# Calculated maximum zone-centre phonon frequency without LO shift, lattice parameter a and lattice parameter b of crystals of space group Immm that contain carbon

The table below lists the maximum zone-centre phonon frequency without LO shift, lattice parameter a and lattice parameter b of 10 crystals of space group Immm that contain carbon, calculated at the PET-MAD-S 1.6 level with UPET. It should be kept in mind that calculations of this kind leave open whether every one of these crystals can be made, as some exist only on paper.

```
crystal   max. phonon at Γ, no LO shift (cm⁻¹)   a (Å)   b (Å)
Hf2TaC3                                  607.6  3.2344  4.5677
Hf2NbCN2                                 638.8  3.1969  4.4743
HfTa2C3                                  604.7  3.1914  4.5125
TaNb2C3                                  587.4  3.1718  4.4776
Ta2NbC3                                  590.5  3.1610  4.4665
Hf2VCN2                                  686.3  3.1564  4.3956
Ta2VC3                                   644.3  3.0897  4.3857
Ta3V2C5                                  665.3  3.0837  4.3688
HfTi2CN2                                 679.0  3.0813  4.4215
NbV2CN2                                  672.7  2.9838  4.2730
```

Of all entries, Hf2VCN2 shows the highest maximum zone-centre phonon frequency without LO shift, 686.3 cm⁻¹, and TaNb2C3 the lowest, 587.4 cm⁻¹. Across the table, the maximum zone-centre phonon frequency without LO shift generally runs opposite to the lattice parameter b: where the lattice parameter b is larger, the maximum zone-centre phonon frequency without LO shift is usually lower. This trend does not hold for every pair, however. Of Hf2TaC3 and TaNb2C3, Hf2TaC3 has the larger lattice parameter b (4.5677 Å against 4.4776 Å), yet its maximum zone-centre phonon frequency without LO shift (607.6 cm⁻¹) is higher than that of TaNb2C3 (587.4 cm⁻¹). Another case of this kind is Hf2VCN2, whose lattice parameter b of 4.3956 Å exceeds the 4.3688 Å of Ta3V2C5, yet whose maximum zone-centre phonon frequency without LO shift of 686.3 cm⁻¹ is higher than the corresponding 665.3 cm⁻¹.